### Calculated values of change in volume per atom and gap between filled and empty levels for cerium-doped crystals

I ran PBEsol calculations in the unnamed code for 8 cerium-doped crystals, and the table gives the change in volume per atom and gap between filled and empty levels that came out of them.

<table>
<tr><th>crystal</th><th>crystal structure</th><th>defect</th><th>change in volume (%)</th><th>gap between filled and empty levels (eV)</th></tr>
<tr><td>Y2O3</td><td>Ia-3</td><td>Ce-doped, cell of 40 atoms</td><td>0.909</td><td>0.07</td></tr>
<tr><td>Ta2O5</td><td>C2/c</td><td>Ce-doped, cell of 42 atoms</td><td>2.542</td><td>0.00</td></tr>
<tr><td>ZrO2</td><td>P2_1/c</td><td>Ce-doped, cell of 24 atoms</td><td>2.944</td><td>2.11</td></tr>
<tr><td>HfO2</td><td>P2_1/c</td><td>Ce-doped, cell of 24 atoms</td><td>3.086</td><td>2.07</td></tr>
<tr><td>CaF2</td><td>fluorite</td><td>Ce-doped, cell of 24 atoms</td><td>3.774</td><td>0.00</td></tr>
<tr><td>Al2O3</td><td>Pbcn</td><td>Ce-doped, cell of 40 atoms</td><td>5.233</td><td>0.02</td></tr>
<tr><td>SrTiO3</td><td>cubic perovskite</td><td>Ce-doped, cell of 40 atoms</td><td>5.279</td><td>1.82</td></tr>
<tr><td>TiO2</td><td>P4_2/mnm</td><td>Ce-doped, cell of 24 atoms</td><td>7.894</td><td>1.85</td></tr>
</table>

If I sort the crystals by gap between filled and empty levels, the changes in volume per atom show no clear pattern along the list. The change in volume per atom ranges from 0.909 % for Ce-doped Y2O3 to 7.894 % for Ce-doped TiO2.